# Calculated elastic constant C12, density and longitudinal speed of sound of crystals of three elements

For 9 crystals of three elements, elastic constant C12, density and longitudinal speed of sound were calculated with SevenNet-0 in SevenNet and are tabulated below. Mean atomic masses come directly from the formulas, not from the calculations.

| crystal | C12 (GPa) | mean atomic mass (u) | density (g/cm³) | longitudinal speed of sound (km/s) |
|---|---|---|---|---|
| Fe5Ni2Pt3 (P4/mmm) | 133.81 | 98.19 | 12.67 | 4.66 |
| ZnSnO3 (R3c) | 144.50 | 46.42 | 6.56 | 6.25 |
| CaMnS2 (R3m) | 35.44 | 39.78 | 2.49 | 4.90 |
| Ca3GeO (Pm-3m) | 36.58 | 41.77 | 3.26 | 5.60 |
| ScInO3 (R-3c) | 165.26 | 41.55 | 5.40 | 6.36 |
| TaHgO3 (cubic perovskite) | 106.20 | 85.91 | 10.93 | 4.85 |
| MgIn2O4 (spinel) | 102.21 | 45.42 | 5.67 | 5.84 |
| BaHfO2 (R3m) | 98.49 | 86.95 | 7.04 | 3.90 |
| AlAuTe2 (P3m1) | 38.05 | 119.79 | 6.37 | 2.97 |

Crystals whose longitudinal speed of sound is higher tend to have a lower mean atomic mass. One case against the tendency is ZnSnO3 versus CaMnS2: longitudinal speed of sound 6.25 km/s against 4.90 km/s, but mean atomic mass 46.42 u against 39.78 u, so the mean atomic mass of ZnSnO3 is higher.

Averaged over the 6 crystals that contain oxygen, the longitudinal speed of sound is 5.47 km/s. For the rest it is 4.18 km/s. ScInO3 shows the highest longitudinal speed of sound here (6.36 km/s), while AlAuTe2 shows the lowest (2.97 km/s).